**A look at maximum zone-centre phonon frequency without LO shift, elastic constant C13, longitudinal speed of sound and Poisson's ratio in crystals that contain mercury**

For 10 crystals that contain mercury, we calculated the maximum zone-centre phonon frequency without LO shift, elastic constant C13, longitudinal speed of sound and Poisson's ratio. The calculations used PET-MAD-S 1.6 and were carried out in UPET.

| crystal | max. phonon at Γ, no LO shift (cm⁻¹) | C13 (GPa) | longitudinal speed of sound (km/s) | Poisson's ratio |
|---|---|---|---|---|
| HgSe (wurtzite) | 178 | 32.5 | 2.89 | 0.366 |
| Zn3Hg2SeS4 (R3m) | 329 | 43.2 | 3.96 | 0.343 |
| Hg2SeS (P6_3mc) | 246 | 36.2 | 2.98 | 0.376 |
| Mg2Zn2HgSe5 (I-4m2) | 334 | 44.0 | 3.97 | 0.326 |
| Hg4Te2SeS (P3m1) | 231 | 30.9 | 2.74 | 0.374 |
| Mg2Hg2TeSe3 (P3m1) | 309 | 29.7 | 3.30 | 0.361 |
| Zn2CdHg3S6 (P3m1) | 328 | 45.1 | 3.74 | 0.365 |
| Hg5TeSe4 (I-4m2) | 161 | 39.8 | 2.80 | 0.371 |
| CdHgS2 (P3m1) | 288 | 42.3 | 3.53 | 0.390 |
| MgCdHgS3 (P3m1) | 358 | 41.2 | 4.01 | 0.375 |

MgCdHgS3 has the highest maximum zone-centre phonon frequency without LO shift in the table. The lowest belongs to Hg5TeSe4. As a rule, the longitudinal speed of sound is higher where the maximum zone-centre phonon frequency without LO shift is higher.

The tendency does not hold for Hg4Te2SeS and HgSe. Of the two, Hg4Te2SeS has the higher maximum zone-centre phonon frequency without LO shift, at 231 cm⁻¹ compared with 178 cm⁻¹. But its longitudinal speed of sound of 2.74 km/s is lower than the 2.89 km/s of HgSe. On average, the maximum zone-centre phonon frequency without LO shift is 334 cm⁻¹ for the 3 crystals that contain magnesium. For the rest, it is 252 cm⁻¹. Calculations like these cannot tell whether every one of these crystals can actually be made. Some of them exist only on paper.